Oxygen interstitials compared by gap between filled and empty levels and maximum shift of a host atom

Here we compare 16 oxygen interstitials by their gap between filled and empty levels and maximum shift of a host atom. The values are not measured but calculated, with PBEsol in Quantum ESPRESSO.

\begin{tabular}{lrrrr}
\hline
crystal & crystal structure & defect & gap between filled and empty levels (eV) & max. shift of a host atom (Å) \\
\hline
WO3 & P4/nmm & O interstitial, cell of 33 atoms & 0.033 & 0.04 \\
ScNiSb & half-Heusler & O interstitial, cell of 25 atoms & 0.196 & 0.45 \\
Si7Ge & R3m & O interstitial, cell of 33 atoms & 0.430 & 0.36 \\
Ba2CuClO2 & R-3m & O interstitial, cell of 25 atoms & 0.438 & 0.23 \\
GaAs & wurtzite & O interstitial, cell of 37 atoms & 0.484 & 0.47 \\
K2PtC2 & P-3m1 & O interstitial, cell of 31 atoms & 0.525 & 0.69 \\
CaF2 & fluorite & O interstitial, cell of 49 atoms & 0.819 & 0.11 \\
Cr2O3 & R-3c & O interstitial, cell of 41 atoms & 1.256 & 0.72 \\
BaTiO3 & Pm & O interstitial, cell of 31 atoms & 1.869 & 0.64 \\
ZrTi3O8 & Cm & O interstitial, cell of 37 atoms & 2.390 & 0.70 \\
Pb2BrClF2 & P4mm & O interstitial, cell of 25 atoms & 2.583 & 0.74 \\
ZrHf2TiO8 & I-42m & O interstitial, cell of 25 atoms & 3.077 & 0.77 \\
Zr3HfO8 & I-42m & O interstitial, cell of 25 atoms & 3.964 & 0.89 \\
Li2O & antifluorite & O interstitial, cell of 49 atoms & 4.041 & 0.72 \\
SiO2 & C2 & O interstitial, cell of 25 atoms & 4.627 & 0.87 \\
Al2O3 & R-3 & O interstitial, cell of 41 atoms & 4.943 & 0.48 \\
\hline
\end{tabular}

The largest maximum shift of a host atom in the table belongs to the O interstitial in Zr3HfO8, at 0.89 Å, and the smallest to the O interstitial in WO3, at 0.04 Å. There is a tendency for gap between filled and empty levels and maximum shift of a host atom to go together: a larger gap between filled and empty levels generally comes with a larger maximum shift of a host atom. The tendency has exceptions. One is the O interstitial in Al2O3, which has a larger gap between filled and empty levels than the O interstitial in Pb2BrClF2 (4.943 eV against 2.583 eV) but a maximum shift of a host atom of 0.48 Å, smaller than the 0.74 Å of the O interstitial in Pb2BrClF2. Dividing the table into the 3 crystals that contain zirconium and those that do not gives mean maximum shift of a host atom values of 0.79 Å and 0.50 Å respectively.